## Crystals of space group P4/mmm and their calculated density of states near the Fermi level, formation energy, volume per atom and density

Each row is one of 7 crystals of space group P4/mmm, and the columns give the density of states near the Fermi level, formation energy, volume per atom and density. The numbers are calculated, using vdW-DF-C09 as implemented in SIESTA.

\begin{tabular}{lrrrr}
\hline
crystal & DOS within 0.2 eV of the Fermi level (states/eV per atom) & formation energy (eV/atom) & volume per atom (Å³) & density (g/cm³) \\
\hline
Fe3Co & 0.614 & -0.02 & 11.10 & 8.47 \\
Al3RhRu2 & 0.617 & -0.77 & 13.38 & 7.99 \\
CoMo3 & 1.237 & 0.17 & 14.29 & 10.07 \\
Ca2NbPbO6 & 0.088 & -2.43 & 14.40 & 5.49 \\
InNiAu2 & 0.552 & -0.05 & 16.42 & 14.35 \\
InCuAg2 & 0.289 & 0.05 & 16.81 & 9.73 \\
BaPd2As2 & 0.422 & -0.78 & 21.28 & 7.80 \\
\hline
\end{tabular}

Of all the crystals here, CoMo3 has the highest formation energy, at 0.17 eV/atom, and Ca2NbPbO6 has the lowest, at -2.43 eV/atom. As a rough pattern, crystals with a higher density also tend to have a higher formation energy, though not every pair follows it. One pair that breaks the pattern is InNiAu2 and InCuAg2. The density of InNiAu2 is 14.35 g/cm³ and that of InCuAg2 is 9.73 g/cm³, yet the formation energy of InNiAu2, -0.05 eV/atom, is lower than the 0.05 eV/atom of InCuAg2.